This table collects our r2SCAN results for the formation energy, density and mean nearest-neighbour distance of 9 crystals of space group I-43d. We run all calculations in VASP.

| crystal | formation energy (eV/atom) | density (g/cm³) | mean nearest-neighbour distance (Å) |
|---|---|---|---|
| Lu2C3 | −0.438 | 10.047 | 1.777 |
| La3Au3As4 | −1.077 | 9.146 | 2.823 |
| Zr3As4 | −1.083 | 6.988 | 2.788 |
| Sn3N4 | 0.190 | 6.583 | 2.057 |
| Ba4Bi3 | −1.160 | 6.434 | 3.572 |
| La2C3 | −0.386 | 6.059 | 1.875 |
| Zr3P4 | −1.228 | 5.374 | 2.700 |
| Ba4Sb3 | −1.270 | 5.218 | 3.524 |
| Ba4As3 | −1.312 | 5.174 | 3.316 |

In most cases, a higher density goes with a higher formation energy. Zr3As4 and La2C3 go against this tendency. The density of Zr3As4 is higher (6.988 g/cm³ against 6.059 g/cm³), yet its formation energy is lower (−1.083 eV/atom against −0.386 eV/atom). Likewise, Lu2C3 shows the higher density (10.047 g/cm³, compared with 6.583 g/cm³ for Sn3N4), while its formation energy is lower: −0.438 eV/atom against 0.190 eV/atom for Sn3N4. Down the group, the density grows step by step: Ba4As3 5.174 g/cm³, Ba4Sb3 5.218 g/cm³, Ba4Bi3 6.434 g/cm³. The density ranges from 5.174 g/cm³ for Ba4As3 to 10.047 g/cm³ for Lu2C3.